## Films that contain arsenic: electron affinity and minimum direct gap

The table below gives the electron affinity and minimum direct gap of 13 films that contain arsenic, calculated with HSE03 in VASP. The crystal structures had been relaxed with PBEsol before these calculations.

```
crystal          crystal structure                    film  electron affinity (eV)  minimum direct gap (eV)
Al5As3P2(010)                   Cm                   4.0 Å                    3.57                    2.747
InAs(110)                        –  9 Å, As at the surface                    3.81                    1.361
In3SbAs2(11-20)               P3m1                   4.4 Å                    3.48                    2.029
ZnSiAs2(110)                 I-42d                   4.0 Å                    4.18                    1.647
GaIn2As3(100)                I-4m2                   6.3 Å                    4.49                    1.264
Ga3As2P(100)                  Imm2                   7.9 Å                    3.84                    1.765
Al2GaSb2As(100)               Imm2                   6.4 Å                    4.81                    0.860
Al3As2P(11-20)                P3m1                   9.9 Å                    4.53                    1.487
Al6SbAs2P3(100)                 C2                  18.0 Å                    4.37                    1.249
GaAs(110)              zinc blende                   4.0 Å                    3.47                    2.263
In3As2N(100)                  Imm2                   4.0 Å                    3.49                    2.267
Al2AsP(11-20)                  R3m                   5.9 Å                    5.04                    0.750
In3SbAsP(11-20)               P3m1                   8.7 Å                    3.77                    1.376
```

As a rule, the electron affinity is smaller where the minimum direct gap is larger, though the trend is not strict. Compare Al5As3P2(010) with In3SbAs2(11-20): the minimum direct gap is 2.747 eV for Al5As3P2(010) and 2.029 eV for In3SbAs2(11-20), so Al5As3P2(010) has the larger minimum direct gap. Its electron affinity, however, is larger, 3.57 eV against 3.48 eV. The minimum direct gap ranges from 0.750 eV for Al2AsP(11-20) to 2.747 eV for Al5As3P2(010).